Comparing surface energy, work function and density of states near the Fermi level across films that contain niobium

I calculated the surface energy, work function and density of states near the Fermi level of 8 films that contain niobium with PBE. The program used was VASP. The results are collected in the table.

<table>
<tr><th>crystal</th><th>crystal structure</th><th>film</th><th>surface energy (J/m²)</th><th>work function (eV)</th><th>DOS within 0.2 eV of the Fermi level (states/eV per atom)</th></tr>
<tr><td>Ti2NbN3(001)</td><td>I4/mmm</td><td>12.9 Å</td><td>1.3</td><td>3.2</td><td>0.5</td></tr>
<tr><td>ZrTiNb2N4(010)</td><td>C2/m</td><td>6.3 Å</td><td>2.5</td><td>3.3</td><td>0.6</td></tr>
<tr><td>HfNbO4(010)</td><td>Pmmn</td><td>3.6 Å</td><td>0.7</td><td>3.4</td><td>0.2</td></tr>
<tr><td>ScNbB2(100)</td><td>Pmn2_1</td><td>7.9 Å</td><td>2.5</td><td>3.5</td><td>0.5</td></tr>
<tr><td>HfTaNb2C3(11-20)</td><td>R3m</td><td>4.8 Å</td><td>3.0</td><td>3.6</td><td>0.7</td></tr>
<tr><td>HfNbC2(010)</td><td>Pmmn</td><td>9.1 Å</td><td>1.5</td><td>3.7</td><td>0.2</td></tr>
<tr><td>NbN(11-20)</td><td>NiAs type</td><td>9.0 Å</td><td>2.5</td><td>3.9</td><td>0.4</td></tr>
<tr><td>TiNbAl2Ru4(10-10)</td><td>R-3m</td><td>6.3 Å</td><td>2.7</td><td>4.2</td><td>0.7</td></tr>
</table>

- HfTaNb2C3(11-20) has a surface energy of 3.0 J/m². This is the highest surface energy in the table. HfNbO4(010) has the lowest surface energy, at 0.7 J/m².
- Crystals with a higher surface energy tend to have a higher density of states near the Fermi level as well. This is a general trend and not a strict rule.
- Comparing NbN(11-20) and Ti2NbN3(001) shows an exception. The surface energy is higher for NbN(11-20) (2.5 J/m²) than for Ti2NbN3(001) (1.3 J/m²). The density of states near the Fermi level, however, is lower for NbN(11-20) (0.4 states/eV per atom) than for Ti2NbN3(001) (0.5 states/eV per atom).